Table of computed minimum direct gap, density and mean nearest-neighbour distance for crystals that contain oxygen

Below we give the minimum direct gap, density and mean nearest-neighbour distance for 8 crystals that contain oxygen, as calculated with PBEsol in Quantum ESPRESSO. Unlike the other columns, the mean atomic mass is not a calculated result. It follows from the formula alone.

```
crystal,minimum direct gap (eV),density (g/cm³),mean atomic mass (u),mean nearest-neighbour distance (Å)
LiO (P-62m),2.86,2.4,11,1.76
LaYH6O6 (P-6),3.70,4.3,24,1.20
SiGeO4 (Fmmm),4.05,2.3,27,1.65
LaScAl2O6 (P4/mmm),2.50,5.5,33,1.98
CuScO2 (P6_3/mmc),2.30,4.7,35,1.89
HfSnO4 (P2_1/m),2.72,8.6,60,2.04
Ta2CuAgO6 (R32),0.82,9.2,63,2.02
LaTaN2O (Fmmm),0.80,9.4,73,2.14
```

A higher density mostly goes with a smaller minimum direct gap in this set. Compared with CuScO2, HfSnO4 has a higher density (8.6 g/cm³ against 4.7 g/cm³), yet a larger minimum direct gap (2.72 eV against 2.30 eV), contrary to the trend. Of all entries, SiGeO4 shows the largest minimum direct gap, at 4.05 eV, while LaTaN2O shows the smallest minimum direct gap, at 0.80 eV.